Calculated minimum direct gaps of crystals of space group P6_3/mmc

We report the minimum direct gaps of 16 crystals of space group P6_3/mmc, calculated at the HSE06 level with VASP. Crystal structures were relaxed beforehand with PBE. The formula alone determines the mean atomic mass listed in the table.

| crystal | minimum direct gap (eV) | mean atomic mass (u) |
|---|---|---|
| BaAgAs | 0.6 | 106.71 |
| Na3As | 0.7 | 35.97 |
| RbLiTe2 | 0.8 | 86.90 |
| CsLiTe2 | 0.8 | 98.76 |
| KLiTe2 | 0.8 | 75.31 |
| K3P | 0.9 | 37.07 |
| Na3Sb | 1.0 | 47.68 |
| Na3P | 1.0 | 24.99 |
| Ba3BiN | 1.2 | 127.00 |
| LiTaS2 | 1.3 | 63.00 |
| Li3Bi | 1.4 | 57.45 |
| Cs2Pt | 2.6 | 153.63 |
| ScInO3 | 3.7 | 41.55 |
| CaS | 4.0 | 36.07 |
| AlInO3 | 4.1 | 37.96 |
| PbClF | 4.6 | 87.22 |

Among all entries, PbClF has the largest minimum direct gap at 4.6 eV, while BaAgAs has the smallest at 0.6 eV. In this set, minimum direct gap and mean atomic mass appear unrelated. Crystals that contain tellurium (3 in total) have a mean minimum direct gap of 0.8 eV, against 2.1 eV for the others.